# Point defects in crystals that contain silicon: distance to the site's neighbours and change in volume per atom

Using r2SCAN in the unnamed code, we obtained the distance to the site's neighbours and change in volume per atom of 7 point defects in crystals that contain silicon. The table shows them.

\begin{tabular}{lrrrr}
\hline
crystal & crystal structure & defect & mean distance to neighbours (Å) & change in volume (\%) \\
\hline
SiGe & P1 & Al-doped, cell of 48 atoms & 2.4349 & 0.45 \\
MoSi2 & P6\_222 & Sn-doped, cell of 27 atoms & 2.7448 & 3.81 \\
NiRuSi2 & P2\_1 & 25\% Ir & 2.6480 & 0.32 \\
Si2GeSn & P-4m2 & 12.5\% Al & 2.5433 & 1.17 \\
ZnSiN2 & R3m & C-doped, cell of 28 atoms & 1.9042 & 0.08 \\
Si4GeSnC4 & Cm & P-doped, cell of 30 atoms & 1.8476 & -0.47 \\
ThIrSi3 & I4mm & 6.67\% Ga, −2\% biaxial strain in the (001) plane & 2.5728 & 0.55 \\
\hline
\end{tabular}

The distance to the site's neighbours largely follows the change in volume per atom. Crystals with a larger change in volume per atom mostly show a larger distance to the site's neighbours. Si2GeSn with 12.5% Al and NiRuSi2 with 25% Ir go against this trend. The change in volume per atom of Si2GeSn with 12.5% Al is larger (1.17 % against 0.32 %). Yet its distance to the site's neighbours is smaller: 2.5433 Å against 2.6480 Å. For distance to the site's neighbours, Sn-doped MoSi2 stands at the top with 2.7448 Å. P-doped Si4GeSnC4 stands at the bottom with 1.8476 Å.